**Films that contain cobalt, calculated maximum atomic spin moment and density of states near the Fermi level**

We ran PBE calculations in VASP for 9 films that contain cobalt. The table shows the resulting maximum atomic spin moment and density of states near the Fermi level.

| crystal | crystal structure | film | max. spin moment of an atom (μB) | DOS within 0.2 eV of the Fermi level (states/eV per atom) |
|---|---|---|---|---|
| CoNi2Cu(110) | P4mm | 3.5 Å | 1.9 | 1.48 |
| Co4Ni2Rh(11-20) | R3m | 6.4 Å | 2.0 | 1.32 |
| CoPd(11-20) | R-3m | 9.4 Å | 2.0 | 1.27 |
| Co3Ag(111) | Cu3Au type | 6.4 Å | 1.8 | 0.95 |
| Fe3Co(010) | – | 8 Å, Co at the surface | 2.7 | 0.89 |
| AlCoCu(11-20) | P3m1 | 4.0 Å | 1.6 | 0.83 |
| ScTaCo2(110) | P4/mmm | 6.5 Å | 0.6 | 0.78 |
| TiGaCo2(110) | – | 8 Å, Ga at the surface | 0.7 | 0.70 |
| Al6CoIr5(010) | Cmmm | 6.4 Å | 0.8 | 0.52 |

In this table, density of states near the Fermi level and maximum atomic spin moment tend to rise together. CoNi2Cu(110) and Fe3Co(010) go against this tendency. CoNi2Cu(110) has the higher density of states near the Fermi level (1.48 states/eV per atom against 0.89 states/eV per atom), but its maximum atomic spin moment is smaller (1.9 μB against 2.7 μB). Likewise, ScTaCo2(110) and Al6CoIr5(010) do not follow the tendency. The density of states near the Fermi level is higher for ScTaCo2(110) (0.78 states/eV per atom) than for Al6CoIr5(010) (0.52 states/eV per atom). The maximum atomic spin moment of ScTaCo2(110) is nonetheless smaller (0.6 μB vs. 0.8 μB). The highest density of states near the Fermi level in the table belongs to CoNi2Cu(110), at 1.48 states/eV per atom. The lowest belongs to Al6CoIr5(010), at 0.52 states/eV per atom.